Here are 8 crystals of space group R3m with their density and Fermi velocity. Every value comes from a PBEsol calculation in GPAW.

```
crystal	density (g/cm³)	mean Fermi velocity (×10⁵ m/s)
ScNbCS	5.44	3.235
TlAgSe2	6.89	3.342
NbMoSiC	7.13	3.619
In2BiP	6.28	3.881
HfTaC	13.92	4.158
VSi2B	4.00	4.665
ZnSnTeC	6.30	5.116
NbGe2B	6.88	6.587
```

Looking at density, the range runs from 4.00 g/cm³ for VSi2B up to 13.92 g/cm³ for HfTaC. Sorting by Fermi velocity does not put the density in any recognisable order.